Calculated band gap and surface energy of films that contain barium

Calculations with PBE in Quantum ESPRESSO 7.5 provided the band gap and surface energy for the 10 films that contain barium in the following table.

```
crystal,crystal structure,film,band gap (eV),surface energy (J/m²)
BaTaS3(10-10),P6_3/mmc,12.0 Å,0.000,0.219
BaSrBi(010),Imm2,8.0 Å,0.000,0.436
BaPSe3(010),P2_1/c,16.3 Å,0.000,0.377
BaCd2TeC(11-20),P3m1,6.6 Å,0.744,0.341
BaYAs(100),I4/mmm,6.7 Å,0.000,0.237
BaZn2(001),Imma,10.2 Å,0.000,0.563
BaSi(100),Cmcm,10.1 Å,0.000,0.742
Ba2ScTaS6(11-20),R-3,7.1 Å,1.551,0.361
BaNiCuAs2(100),I-4m2,8.4 Å,0.000,0.619
Ba2S3(110),I4_1md,6.5 Å,1.709,0.420
```

At 0.742 J/m², the surface energy of BaSi(100) is the highest in the table, while BaTaS3(10-10) has the lowest, 0.219 J/m². In this set of crystals, the band gap does not follow the surface energy in any clear way.